# Table of defect formation energy, outward shift of the neighbours and maximum shift of a host atom for point defects in crystals that contain potassium

Listed here are the defect formation energy, outward shift of the neighbours and maximum shift of a host atom of 7 point defects in crystals that contain potassium. Each value was computed with r2SCAN in VASP 6.6.1.

```
crystal  crystal structure                                             defect  defect formation energy (eV)  mean outward shift of neighbours (Å)  max. shift of a host atom (Å)
KTaO3     cubic perovskite                        O vacancy, cell of 39 atoms                           6.6                                   0.1                           0.06
K2BrCl              P4/mmm                Cl-on-Br antisite, cell of 32 atoms                          -0.3                                   0.0                           0.05
KCu4Se3             P4/mmm                       Cu vacancy, cell of 31 atoms                           0.3                                  -0.1                           0.18
KZn4As3             P4/mmm  Zn-on-As antisite (8-fold site), cell of 32 atoms                           1.3                                  -0.1                           0.14
KMgBi               P4/nmm                       Mg vacancy, cell of 23 atoms                           2.3                                   0.0                           0.12
K2Se3               Cmc2_1         Se vacancy (5-fold site), cell of 29 atoms                          -0.7                                  -0.5                           0.67
KInTe2              I4/mcm                       In vacancy, cell of 31 atoms                           4.1                                   0.3                           0.32
```

Most pairs of crystals follow one pattern. The one with the larger outward shift of the neighbours also has the higher defect formation energy. An exception is the Cl-on-Br antisite in K2BrCl. It has a larger outward shift of the neighbours than the Zn-on-As antisite in KZn4As3 (0.0 Å and -0.1 Å), yet a lower defect formation energy (-0.3 eV and 1.3 eV). Of these crystals, the O vacancy in KTaO3 has the highest defect formation energy, at 6.6 eV. The Se vacancy in K2Se3 has the lowest defect formation energy, at -0.7 eV. All defects here are neutral. The energies refer to exchange of atoms with the pure elements.